The table below lists the energy above the bulk and mean nearest-neighbour distance of 14 sheets that contain tellurium. I calculated all values with r2SCAN+D3(BJ) in VASP 6.6.1.

```
crystal             form  energy above the bulk (J/m²)  mean nearest-neighbour distance (Å)
InBi2SbTe6      2 layers                         0.328                                3.001
Ga4TeSe3        2 layers                         0.249                                2.467
Ga2TeS          4 layers                         0.321                                2.461
Bi2Te2Se    single layer                         0.309                                3.017
InTe        single layer                         0.234                                2.815
BiSb5Te9    single layer                         0.319                                3.025
Sc2BiSbTe6      2 layers                         0.484                                2.934
CrSiTe3     single layer                         0.323                                2.521
W2TeS3      single layer                         0.463                                2.455
Hf2TeSeS2   single layer                         0.315                                2.612
TiTe2           3 layers                         0.449                                2.764
TaTe2           2 layers                         0.502                                2.738
Ga5InTe6        2 layers                         0.250                                2.575
In4TeSe2S   single layer                         0.239                                2.629
```

The highest energy above the bulk in the table belongs to TaTe2 (0.502 J/m²), the lowest to InTe (0.234 J/m²). I find no clear connection between energy above the bulk and mean nearest-neighbour distance among these crystals. Compare Ga2TeS and BiSb5Te9: almost equal in energy above the bulk, at 0.321 J/m² and 0.319 J/m², yet far apart in mean nearest-neighbour distance, at 2.461 Å and 3.025 Å.